Computed volume per atom, formation energy and density of crystals that contain copper

Let's look at 15 crystals that contain copper. We use VASP 6.6.1 with PBEsol to calculate their volume per atom, formation energy and density, and the table sums them up.

\begin{tabular}{lrrr}
\hline
crystal & volume per atom (Å³) & formation energy (eV/atom) & density (g/cm³) \\
\hline
CoCuPd (P-3m1) & 12.317 & 0.10 & 10.29 \\
InCuAg2Au (R3m) & 16.909 & 0.08 & 11.61 \\
CoCu4 (R-3m) & 11.134 & 0.06 & 9.34 \\
Ga2CuSn (Pmm2) & 17.944 & 0.04 & 7.44 \\
Ni2Cu3 (Immm) & 10.889 & 0.03 & 9.39 \\
CuAg5Sn2 (P2\_1/m) & 17.477 & -0.02 & 9.98 \\
CuSn (NiAs type) & 18.547 & -0.07 & 8.16 \\
TiAlCu2 (P4mm) & 13.428 & -0.20 & 6.24 \\
ZnCuS4 (P2\_1/c) & 16.268 & -0.31 & 4.38 \\
BaCu4As2 (R-3m) & 17.383 & -0.36 & 7.39 \\
CaCu2Pt3 (Cmmm) & 16.394 & -0.42 & 12.70 \\
Al8CuPtIr2 (C222) & 15.512 & -0.53 & 7.66 \\
KCuO (P6\_3/mmc) & 15.448 & -0.64 & 4.25 \\
Ba2Cu2AsP (P-6m2) & 23.348 & -0.78 & 6.02 \\
Cs2CuBiCl6 (P4/mmm) & 28.965 & -1.29 & 4.31 \\
\hline
\end{tabular}

If we scan the formation energy column, CoCuPd comes out on top and Cs2CuBiCl6 ends up at the bottom. If we compare any two crystals, the one with the higher density most often has the higher formation energy as well. One exception shows up with CaCu2Pt3 and Ga2CuSn: CaCu2Pt3 has the higher density (12.70 g/cm³ against 7.44 g/cm³), and still its formation energy is lower, -0.42 eV/atom against 0.04 eV/atom. Compare ZnCuS4 and Cs2CuBiCl6. Their density is nearly equal (4.38 g/cm³ and 4.31 g/cm³), while their formation energy is clearly apart (-0.31 eV/atom and -1.29 eV/atom). Whether all of these crystals can be made is something these calculations do not show. A few exist only on paper.